Each row of the table is one of 6 crystals of space group P4_2/mnm. The columns give the volume per atom and formation energy. All entries were obtained with LDA in VASP 6.6.1.

\begin{tabular}{lrr}
\hline
crystal & volume per atom (Å³) & formation energy (eV/atom) \\
\hline
In3Ir & 21.6 & -0.1996 \\
NbO2 & 11.4 & -2.9619 \\
In3Rh & 21.2 & -0.3312 \\
In3Au & 25.1 & -0.0102 \\
In3Co & 19.4 & -0.1080 \\
VO2 & 9.3 & -2.7666 \\
\hline
\end{tabular}

The volume per atom and the formation energy tend to rise together. This holds for most, though not necessarily all, entries. In3Ir does not fit this pattern when set beside In3Co. Its volume per atom is larger, 21.6 Å³ against 19.4 Å³. Its formation energy is lower, -0.1996 eV/atom against -0.1080 eV/atom. In3Au has the highest formation energy of the table, -0.0102 eV/atom. NbO2 has the lowest, -2.9619 eV/atom.